### Crystals that contain gallium: band gaps

For 9 crystals that contain gallium, the band gaps were calculated with rev-vdW-DF2 in CP2K. The results are listed in the table below. The structures used here come from an earlier relaxation with PBE+D3(BJ). The mean atomic mass is not a calculated result. It follows directly from the chemical formula.

| crystal | structure | band gap (eV) | mean atomic mass (u) |
|---|---|---|---|
| Ga2In2TeSeS2 | P31m | 0.00 | 80.0 |
| Ga2In2TeSeS2 | P3 | 0.00 | 80.0 |
| GaSe | P-6m2 | 0.62 | 74.3 |
| GaSe | R3m | 0.63 | 74.3 |
| Ga2SeS | P3m1 | 0.83 | 62.6 |
| Ga2SeS | R3m | 0.85 | 62.6 |
| Ga2SeS | P-6m2 | 0.85 | 62.6 |
| Al2Ga3B3N8 | Pmm2 | 1.86 | 25.5 |
| AlGa2B3N6 | P-6 | 2.59 | 23.6 |

In most of the table, where the band gap is larger, the mean atomic mass is lower.

Whether every crystal listed here can actually be made is not settled by such calculations, and some are known only on paper.